**Density, lattice parameter c and mean nearest-neighbour distance of crystals of space group P4/mmm that contain nitrogen**

VASP 6.6.1 calculations at the rSCAN level gave the density, lattice parameter c and mean nearest-neighbour distance of 13 crystals of space group P4/mmm that contain nitrogen shown in the table. The column of mean atomic mass is derived from the formula of each crystal rather than calculated.

| crystal | density (g/cm³) | mean atomic mass (u) | c (Å) | mean nearest-neighbour distance (Å) |
|---|---|---|---|---|
| YInN2 | 7.009 | 57.9 | 4.79 | 2.39 |
| YScN2 | 5.130 | 40.5 | 4.71 | 2.35 |
| YGaN2 | 6.167 | 46.7 | 4.62 | 2.31 |
| Li2PbAsN | 6.436 | 62.0 | 4.69 | 2.29 |
| YAlN2 | 4.968 | 36.0 | 4.56 | 2.28 |
| ZrHfN2 | 10.538 | 74.4 | 4.54 | 2.27 |
| PbSbNO2 | 9.418 | 75.0 | 4.05 | 2.19 |
| ScGaN2 | 5.618 | 35.7 | 4.40 | 2.19 |
| NbPbNO2 | 8.613 | 69.2 | 4.13 | 2.19 |
| TaPbNO2 | 10.813 | 86.8 | 4.14 | 2.19 |
| ScAlN2 | 4.148 | 25.0 | 4.32 | 2.15 |
| ScBN2 | 3.740 | 20.9 | 4.20 | 2.10 |
| VPbNO2 | 8.757 | 60.8 | 3.90 | 2.09 |

With 10.813 g/cm³, TaPbNO2 has the highest density in the table, while ScBN2 has the lowest, 3.740 g/cm³. The mean atomic mass and the density tend to increase together: crystals with a higher mean atomic mass mostly have a higher density. One exception is YScN2. Its mean atomic mass is higher than that of ScGaN2 (40.5 u against 35.7 u), but its density, 5.130 g/cm³, is lower than that of ScGaN2, 5.618 g/cm³. Although the atoms of YScN2 are heavier on average, YScN2 is less dense than ScGaN2. This is because its volume per atom, 13.10 Å³, is larger than that of ScGaN2, 10.54 Å³, by a greater factor. The 4 crystals that contain oxygen have a mean density of 9.400 g/cm³. For the others, the mean is 5.973 g/cm³.

Whether all of these crystals can actually be made is not shown by such calculations. Several exist only on paper.